Crystals that contain cadmium: calculated maximum atomic spin moments

Listed here are 10 crystals that contain cadmium together with their maximum atomic spin moments, as calculated in VASP at the r2SCAN level. All structures used here had previously been relaxed with PBE. The mean atomic mass column is derived from the formula, not from the calculations.

```
crystal,mean atomic mass (u),max. spin moment of an atom (μB)
MnCd3O4 (P4/mmm),57.0,4.563
MnCdTe2 (P312),105.6,4.440
Mn2CdTe3 (P-6m2),100.8,4.313
Sr3CdFe2O6 (C2/m),48.6,3.466
Ba3CdFe2O6 (C2/m),61.0,3.444
CdFeCo2 (Heusler),71.5,3.013
BaMn2CdO6 (P-6m2),45.6,2.840
MnCdO3 (I4/mcm),43.1,2.766
CdCoO2 (R3m),50.8,2.643
TmCd (CsCl type),140.7,1.460
```

Of the crystals listed, MnCd3O4 has the largest maximum atomic spin moment (4.563 μB) and TmCd the smallest (1.460 μB). Within this set, the maximum atomic spin moment and the mean atomic mass vary largely independently of each other. The 5 crystals that contain manganese have a mean maximum atomic spin moment of 3.784 μB. For the remainder the mean is 2.805 μB.